### Point defects in crystals that contain oxygen: gap between filled and empty levels, defect formation energy and maximum shift of a host atom

The following table gives gap between filled and empty levels, defect formation energy and maximum shift of a host atom for 6 point defects in crystals that contain oxygen. Each value is a calculated one. The method is r2SCAN, and the program is the unnamed code.

```
crystal    crystal structure                                      defect  gap between filled and empty levels (eV)  defect formation energy (eV)  max. shift of a host atom (Å)
Cd6SnO8                Fm-3m   O vacancy (6-fold site), cell of 29 atoms                                     0.000                         3.460                          0.042
Sc2AlGaO6                 Cm  Sc vacancy (6-fold site), cell of 29 atoms                                     0.628                        12.196                          0.412
YScSi2O7                  C2   O vacancy (site 2 of 4), cell of 32 atoms                                     3.200                         6.445                          0.191
Si2GeO6                   C2                Ge vacancy, cell of 35 atoms                                     1.420                        12.694                          0.178
SiO2                  rutile            H interstitial, cell of 49 atoms                                     0.000                         6.438                          0.170
AlGaO3                   R32            H interstitial, cell of 41 atoms                                     0.000                         4.036                          0.236
```

Crystals with a higher defect formation energy mostly have a larger gap between filled and empty levels as well. The Sc vacancy in Sc2AlGaO6 and the O vacancy in YScSi2O7 go against this trend. The Sc vacancy in Sc2AlGaO6 has the higher defect formation energy of the two, 12.196 eV against 6.445 eV. Yet its gap between filled and empty levels is smaller: 0.628 eV against 3.200 eV. With 6.445 eV and 6.438 eV, the O vacancy in YScSi2O7 and the H interstitial in SiO2 hardly differ in defect formation energy. In gap between filled and empty levels they clearly do, with 3.200 eV and 0.000 eV. The energies are for neutral defects. Atoms are taken from or given to the pure elements.